We calculate the electron affinity, band gap and ionisation energy of 8 films with (001) faces that contain oxygen with PW91, using GPAW, and collect the results in the table below. You start from structures that were already relaxed with PBE.

| crystal | crystal structure | film | electron affinity (eV) | band gap (eV) | ionisation energy (eV) |
|---|---|---|---|---|---|
| BaWO4(001) | I4_1/a | 6.5 Å | 2.34 | 4.56 | 6.899 |
| MgO(001) | rock salt | 12.8 Å | 1.67 | 3.61 | 5.283 |
| MgHf2O5(001) | Cmcm | 10.5 Å | 1.98 | 3.56 | 5.546 |
| HfO2(001) | rutile | 8.1 Å | 2.12 | 3.15 | 5.274 |
| NaLuO2(001) | I4_1/amd | 5.0 Å | 1.81 | 2.74 | 4.550 |
| SiO2(001) | P4_2/mnm | 6.7 Å | 4.66 | 2.33 | 6.988 |
| NbInO4(001) | P2/c | 7.8 Å | 4.34 | 2.28 | 6.622 |
| Ag2CO3(001) | P2_1/m | 15.0 Å | 5.35 | 0.79 | 6.142 |

As the electron affinity rises, the ionisation energy tends to rise too. The tendency breaks for Ag2CO3(001) and BaWO4(001). With 5.35 eV against 2.34 eV, the electron affinity of Ag2CO3(001) is larger, yet its ionisation energy (6.142 eV) is lower than that of BaWO4(001) (6.899 eV).